# Computed ionisation energy, electron affinity and surface energy for films that contain aluminium

Using VASP at the PBEsol level, I obtained the ionisation energy, electron affinity and surface energy of 10 films that contain aluminium, as listed below.

```
crystal,crystal structure,film,ionisation energy (eV),electron affinity (eV),surface energy (J/m²)
YAl4N5(100),C2/m,17.4 Å,5.1,5.02,2.73
Ga3AlN4(11-20),P3m1,7.9 Å,5.8,3.89,2.01
AlBiO3(11-20),R3c,8.0 Å,5.8,3.64,1.31
AlGa3AsP3(11-20),R3m,7.8 Å,5.4,4.27,0.83
AlIn2AsP2(11-20),P3m1,6.1 Å,5.3,4.78,0.71
AlGa3As2P2(11-20),R3m,3.9 Å,5.5,3.81,0.64
AlInSbAs(11-20),R3m,6.4 Å,4.9,4.85,0.51
AlInCO(11-20),P3m1,8.7 Å,4.8,4.71,0.34
LiAlF4(110),P-43m,8.8 Å,9.6,3.03,0.29
AlIn2Sb2N(11-20),P3m1,4.1 Å,5.2,3.68,0.21
```

Among these crystals, the ionisation energy of LiAlF4(110) is highest, at 9.6 eV, while that of AlInCO(11-20) is lowest, at 4.8 eV. In most cases, the crystal with the larger electron affinity has the lower ionisation energy. Not every pair follows this. For YAl4N5(100) the electron affinity is 5.02 eV and for AlInCO(11-20) it is 4.71 eV, so YAl4N5(100) has the larger electron affinity, yet the ionisation energy of YAl4N5(100), 5.1 eV, is higher than that of AlInCO(11-20), 4.8 eV. The same happens for Ga3AlN4(11-20) and AlIn2Sb2N(11-20). Of the two, Ga3AlN4(11-20) has the larger electron affinity (3.89 eV, compared with 3.68 eV for AlIn2Sb2N(11-20)), and still its ionisation energy, 5.8 eV, is higher than the 5.2 eV I get for AlIn2Sb2N(11-20).